Calculations with PET-MAD-S 1.6+D3(BJ) in UPET 0.3.1 supplied the mean nearest-neighbour distance, shear modulus and density shown below for 11 crystals of three elements. The mean atomic mass is not a calculated result but follows directly from the formula.

| crystal | structure | mean atomic mass (u) | mean nearest-neighbour distance (Å) | shear modulus (GPa) | density (g/cm³) |
|---|---|---|---|---|---|
| Sb2Te2Se | Cm | 116 | 2.9323 | 17.58 | 6.17 |
| In2SeS | P-6m2 | 85 | 2.5828 | 16.02 | 5.11 |
| HfSeS | P2/m | 97 | 2.5823 | 22.66 | 6.70 |
| CuAg3Br4 | P-43m | 88 | 2.5254 | 2.66 | 5.31 |
| TaNbP2 | Pc | 84 | 2.5183 | 102.77 | 8.95 |
| ZnIn2Se4 | Aem2 | 87 | 2.5124 | 20.25 | 5.41 |
| Hg4Se3S | P-1 | 134 | 2.4494 | 10.22 | 8.33 |
| Ga3InP4 | P-43m | 56 | 2.3831 | 44.50 | 4.38 |
| Al4AsP3 | I2_12_12_1 | 34 | 2.3735 | 45.83 | 2.75 |
| Y3In5N8 | Cmm2 | 60 | 2.3226 | 96.55 | 7.51 |
| Zr3Si3N8 | P-6 | 34 | 1.8269 | 37.91 | 4.18 |

- As a rule, though not without exceptions, the crystals whose mean atomic mass is higher have the lower shear modulus.
- Compared with Zr3Si3N8, TaNbP2 has the higher mean atomic mass (84 u against 34 u) and yet the higher shear modulus (102.77 GPa against 37.91 GPa).
- The 5 crystals that contain selenium have a mean shear modulus of 17.35 GPa, against 55.04 GPa for the others.